All values in the table are calculated results: the elastic constant C13, Young's modulus, bulk modulus and elastic constant C44 of 18 crystals that contain cobalt, obtained with MACE-MPA-0 in MACE.

<table>
<tr><th>crystal</th><th>C13 (GPa)</th><th>Young's modulus (GPa)</th><th>bulk modulus (GPa)</th><th>C44 (GPa)</th></tr>
<tr><td>CoBiSO2 (P4mm)</td><td>34.64</td><td>69.0</td><td>64.58</td><td>12.8</td></tr>
<tr><td>CoCu2Ag3Sn6 (P-3m1)</td><td>47.23</td><td>44.2</td><td>62.97</td><td>27.3</td></tr>
<tr><td>CaZn5CdCo5 (P3m1)</td><td>61.15</td><td>104.1</td><td>90.55</td><td>37.5</td></tr>
<tr><td>InFeCo4NiSb (R-3m)</td><td>101.04</td><td>123.0</td><td>176.14</td><td>39.8</td></tr>
<tr><td>InFeCo2 (P4/mmm)</td><td>121.19</td><td>188.6</td><td>146.47</td><td>102.8</td></tr>
<tr><td>CoNiRu2 (P3m1)</td><td>121.72</td><td>314.4</td><td>228.99</td><td>103.7</td></tr>
<tr><td>Fe3Co6Si2Ge (P-3m1)</td><td>131.99</td><td>209.7</td><td>228.44</td><td>68.6</td></tr>
<tr><td>Fe5Co2Ni3 (P4/mmm)</td><td>134.73</td><td>154.7</td><td>156.46</td><td>99.5</td></tr>
<tr><td>Co2PtRh (P3m1)</td><td>135.10</td><td>235.1</td><td>222.75</td><td>61.8</td></tr>
<tr><td>VCo4Si10 (I4/mmm)</td><td>136.21</td><td>172.7</td><td>156.15</td><td>94.8</td></tr>
<tr><td>CoMoSi4 (P4/mmm)</td><td>145.22</td><td>264.3</td><td>236.82</td><td>69.6</td></tr>
<tr><td>Al2FeCo4W (R-3m)</td><td>150.07</td><td>172.1</td><td>238.11</td><td>56.8</td></tr>
<tr><td>CoPdIr2Si8 (R-3m)</td><td>153.10</td><td>88.4</td><td>166.46</td><td>37.0</td></tr>
<tr><td>HfGa2Co2 (I4/mmm)</td><td>154.33</td><td>110.5</td><td>156.21</td><td>56.8</td></tr>
<tr><td>V13Co3 (P4/mmm)</td><td>162.31</td><td>171.4</td><td>204.06</td><td>60.9</td></tr>
<tr><td>Ti2CoCu3W2 (I4mm)</td><td>164.24</td><td>81.6</td><td>191.56</td><td>71.6</td></tr>
<tr><td>TiCo3Ru3Mo (P-4m2)</td><td>184.04</td><td>265.6</td><td>226.99</td><td>126.2</td></tr>
<tr><td>FeCo2Pt2 (I4/mmm)</td><td>197.37</td><td>177.2</td><td>210.16</td><td>104.5</td></tr>
</table>

Most of the time, the crystals whose Young's modulus is higher are also the ones whose elastic constant C44 is higher. This does not hold for Al2FeCo4W and Ti2CoCu3W2, though: the Young's modulus of Al2FeCo4W is higher (172.1 GPa compared with 81.6 GPa), yet its elastic constant C44 is lower than that of Ti2CoCu3W2 (56.8 GPa compared with 71.6 GPa). The Young's modulus ranges from 44.2 GPa for CoCu2Ag3Sn6 up to 314.4 GPa for CoNiRu2. CoMoSi4 (264.3 GPa) and TiCo3Ru3Mo (265.6 GPa) hardly differ in Young's modulus. Their elastic constants C44, however, are 69.6 GPa and 126.2 GPa.